Table of band gap, maximum zone-centre phonon frequency without LO shift and lattice parameter a for crystals of space group P3m1 that contain arsenic

Below are calculated values of band gap, maximum zone-centre phonon frequency without LO shift and lattice parameter a for 6 crystals of space group P3m1 that contain arsenic. The calculations used WC in SIESTA 5.4.2.

| crystal | band gap (eV) | max. phonon at Γ, no LO shift (cm⁻¹) | a (Å) |
|---|---|---|---|
| B2SbAs | 0.66 | 661.73 | 3.5548 |
| Al2GaAs3 | 1.05 | 370.91 | 4.0381 |
| GaSb2AsP2 | 0.00 | 370.38 | 3.8680 |
| CuAsS2 | 0.54 | 357.88 | 3.6981 |
| Ga2SbAs | 0.00 | 253.10 | 4.1858 |
| In2SbAs | 0.00 | 207.12 | 4.4737 |

Sorting by band gap roughly sorts by maximum zone-centre phonon frequency without LO shift in the same direction. The match is not exact. Al2GaAs3 has a larger band gap than B2SbAs, at 1.05 eV against 0.66 eV. Yet its maximum zone-centre phonon frequency without LO shift is lower, at 370.91 cm⁻¹ against 661.73 cm⁻¹.